## Table of distance to the site's neighbours and change in volume per atom for point defects in crystals that contain germanium

Using CP2K with optB88-vdW, we calculated the distance to the site's neighbours and change in volume per atom of 6 point defects in crystals that contain germanium. Here are the numbers.

```
crystal      crystal structure                      defect  mean distance to neighbours (Å)  change in volume (%)
Si3Ge8Sn5                   Pm                     6.25% P                             2.58                 -0.32
Si5Ge                     C2/m  As-doped, cell of 24 atoms                             2.48                 -0.13
GeSb2Te2Se2                R3m  Cl-doped, cell of 28 atoms                             3.12                  0.85
GeSnO4                    Cmmm  Si-doped, cell of 24 atoms                             1.85                 -2.34
SiGe2Sn                    R3m   B-doped, cell of 28 atoms                             2.21                 -3.42
SiGe5Sn2                  P3m1  Sb-doped, cell of 32 atoms                             2.81                  2.44
```

Looking at the distance to the site's neighbours, Cl-doped GeSb2Te2Se2 comes out on top with 3.12 Å, and Si-doped GeSnO4 comes last with 1.85 Å. Crystals with a larger change in volume per atom tend to have a larger distance to the site's neighbours as well, though not in every case. The trend does not hold for As-doped Si5Ge and Si3Ge8Sn5 with 6.25% P. The change in volume per atom is -0.13 % for As-doped Si5Ge and -0.32 % for Si3Ge8Sn5 with 6.25% P, while the distance to the site's neighbours is 2.48 Å for As-doped Si5Ge, which is smaller than the 2.58 Å of Si3Ge8Sn5 with 6.25% P.